For 15 crystals of three elements, the band gaps were calculated at the WC level in Elk. The results are tabulated below. The crystal structures had been relaxed with PBEsol beforehand. No calculation was needed for the mean atomic mass, which followed from the formula.

| crystal | band gap (eV) | mean atomic mass (u) |
|---|---|---|
| PbTiO3 (P4mm) | 1.69 | 60.61 |
| TiNiSb (half-Heusler) | 0.00 | 76.11 |
| KMgF3 (cubic perovskite) | 7.20 | 24.08 |
| BaLiF3 (cubic perovskite) | 6.64 | 40.25 |
| GaIn2As3 (I-4m2) | 0.00 | 87.35 |
| Ga2InAs3 (I-4m2) | 0.00 | 79.84 |
| TaNbC2 (R-3m) | 0.00 | 74.47 |
| Ba2NCl (R-3m) | 0.90 | 81.03 |
| BaLiBi (P-6m2) | 0.33 | 117.75 |
| BSbN2 (P3m1) | 0.00 | 40.15 |
| Nb2AsP (Pmm2) | 0.00 | 72.93 |
| InTlI2 (P4/mmm) | 0.85 | 143.25 |
| Ag4IBr3 (Pm-3m) | 0.31 | 99.76 |
| KZnAs (P-6m2) | 0.27 | 59.80 |
| Ta2CuRu (I4/mmm) | 0.00 | 131.63 |

The band gap did not follow the mean atomic mass in any evident way.